### Degree of spin polarisation near the Fermi level and density of states near the Fermi level of crystals that contain ruthenium

We calculated the degree of spin polarisation near the Fermi level and density of states near the Fermi level of 8 crystals that contain ruthenium with HSE06, using the unnamed plane-wave code, and the results are collected in the following table. The mean atomic mass is not a calculated quantity but follows directly from the chemical formula.

| crystal | degree of spin polarisation (%) | DOS within 0.2 eV of the Fermi level (states/eV per atom) | mean atomic mass (u) |
|---|---|---|---|
| Ca2LiRuO6 (I4/m) | 100.00 | 0.2 | 28.42 |
| Sr2LiRuO6 (I4/m) | 100.00 | 0.2 | 37.92 |
| Fe7Ru (Fm-3m) | 70.95 | 0.5 | 61.50 |
| Ba2SrRuS6 (R-3) | 99.23 | 0.3 | 65.57 |
| Ni2Ru2SiGe (P4mm) | 50.91 | 0.2 | 70.04 |
| NiRuGe (P4/nmm) | 46.88 | 0.2 | 77.46 |
| Fe2RuSn (F-43m) | 31.68 | 0.5 | 82.87 |
| Ba2SrRuSe6 (R-3) | 80.16 | 0.4 | 93.72 |

Averaged over the 3 crystals that contain strontium, the degree of spin polarisation near the Fermi level is 93.13 %, and over the others 60.08 %. For most of the crystals, a higher mean atomic mass goes together with a lower degree of spin polarisation near the Fermi level. One departure from the trend involves Ba2SrRuSe6 and Ni2Ru2SiGe: Ba2SrRuSe6 has the higher mean atomic mass of the two (93.72 u versus 70.04 u) but the higher degree of spin polarisation near the Fermi level (80.16 % versus 50.91 %).